**Computed density, formation energy and mean nearest-neighbour distance for crystals of space group Pmmn**

The table below lists the density, formation energy and mean nearest-neighbour distance of 8 crystals of space group Pmmn. All values were calculated with PBEsol in CP2K.

| crystal | density (g/cm³) | formation energy (eV/atom) | mean nearest-neighbour distance (Å) |
|---|---|---|---|
| RuB2 | 7.62 | -0.33 | 1.935 |
| HfNb3C4 | 9.22 | -0.61 | 2.236 |
| NbNi2Ge | 8.86 | -0.32 | 2.477 |
| TiNi2Ge | 7.96 | -0.53 | 2.481 |
| Cu3Ge | 8.79 | -0.01 | 2.570 |
| HfNb3Si4 | 7.38 | -0.44 | 2.606 |
| HfNb3Ge4 | 8.99 | -0.33 | 2.670 |
| SnPbTeS | 6.85 | -0.43 | 2.983 |

The formation energy ranged from -0.61 eV/atom for HfNb3C4 to -0.01 eV/atom for Cu3Ge. The mean nearest-neighbour distance did not follow the formation energy in any recognizable way among these crystals.

Among the crystals in the table, 4 contain germanium. Their mean formation energy was -0.30 eV/atom, while that of the others was -0.45 eV/atom. The formation energy increased steadily down the group in the series HfNb3C4 -0.61 eV/atom, HfNb3Si4 -0.44 eV/atom, HfNb3Ge4 -0.33 eV/atom.